### How crystals of space group R-3m compare in Poisson's ratio, shear modulus and bulk modulus

None of the numbers below were measured. The Poisson's ratio, shear modulus and bulk modulus of these 13 crystals of space group R-3m were calculated with PBEsol in GPAW.

```
crystal	Poisson's ratio	shear modulus (GPa)	bulk modulus (GPa)
LaAgF4	0.3634	18.5	61.7
NiO	0.3499	76.1	227.9
TiTaGe2	0.3362	51.6	140.3
SrPbF4	0.3308	28.3	74.3
K4CdBi2	0.3066	5.3	12.0
TaW2B6	0.2952	153.6	323.7
Ni3Pb2O2	0.2893	29.5	60.1
InSbTe2	0.2674	22.8	41.5
RbYS2	0.2437	29.0	46.9
LiYS2	0.2412	33.4	53.5
KYS2	0.2364	30.4	47.5
NaYS2	0.2318	32.1	49.1
MgSnN2	0.2050	125.5	170.9
```

The shear modulus generally follows the bulk modulus. Crystals with a higher bulk modulus mostly show a higher shear modulus, even if not all of them do. LaAgF4 and KYS2 go against this trend. LaAgF4 has the higher bulk modulus (61.7 GPa against 47.5 GPa), yet its shear modulus is lower, at 18.5 GPa against 30.4 GPa.